Crystals of space group P31m: Debye temperature, band gap and lattice parameter a

The following table gives the Debye temperature, band gap and lattice parameter a for 9 crystals of space group P31m. The values are results of PBE calculations run in VASP 6.6.1.

| crystal | elastic Debye temperature (K) | band gap (eV) | a (Å) |
|---|---|---|---|
| Al3In3Sb2As3P | 272.89 | 0.3 | 7.42 |
| Al3Ga3Sb3AsP2 | 321.35 | 0.2 | 7.19 |
| Al2Ga3InP3N3 | 462.71 | 0.0 | 6.18 |
| Al6As3PN2 | 477.25 | 0.0 | 6.39 |
| AlGa2In3N6 | 477.66 | 0.5 | 5.85 |
| B6Sb3As2P | 570.42 | 0.5 | 6.11 |
| HfTi2Si3C6 | 570.48 | 1.1 | 5.69 |
| ScAl5N6 | 812.70 | 3.9 | 5.55 |
| Si5SnC6 | 921.22 | 2.5 | 5.49 |

The Debye temperature ranges from 272.89 K for Al3In3Sb2As3P to 921.22 K for Si5SnC6. As a rule, though not without exceptions, a larger lattice parameter a is accompanied by a lower Debye temperature. A counterexample is provided by Al6As3PN2 and Al2Ga3InP3N3. The former has the larger lattice parameter a, 6.39 Å as opposed to 6.18 Å, but the higher Debye temperature, 477.25 K as opposed to 462.71 K.